The table below gives the minimum direct gap, ionisation energy, mean nearest-neighbour distance and electron affinity of 9 films with (001) faces that contain oxygen, calculated with PBEsol in VASP.

```
crystal           crystal structure                    film  minimum direct gap (eV)  ionisation energy (eV)  mean nearest-neighbour distance (Å)  electron affinity (eV)
ZrSiO4(001)                       –   8 Å, O at the surface                      4.2                     7.4                                 1.74                    3.32
Al2Ge2O7(001)                  C2/c                  13.7 Å                      3.4                     7.9                                 1.75                    4.52
MgGeO3(001)                    C2/c                   7.6 Å                      1.9                     6.6                                 1.79                    4.70
TaAlO4(001)                    C2/m                  12.3 Å                      4.0                     6.9                                 1.87                    3.02
SnO2(001)                     Fd-3m                   4.5 Å                      1.4                     6.4                                 2.05                    5.08
Ta3In3Se4O8(001)                  –  8 Å, Se at the surface                      0.8                     5.9                                 2.08                    5.52
SrZrO3(001)                    Pnma                   8.6 Å                      3.5                     5.8                                 2.11                    2.28
Bi2O3(001)                  P-42_1c                   5.5 Å                      2.5                     6.5                                 2.12                    4.04
Ba2SnO4(001)                 I4/mmm                  13.3 Å                      2.6                     3.8                                 2.26                    1.30
```

There is a general tendency for a larger electron affinity to be accompanied by a smaller minimum direct gap. One departure from the tendency involves ZrSiO4(001) and Ba2SnO4(001). Although ZrSiO4(001) has the larger electron affinity of the two, at 3.32 eV against 1.30 eV, its minimum direct gap of 4.2 eV is larger than the 2.6 eV of Ba2SnO4(001).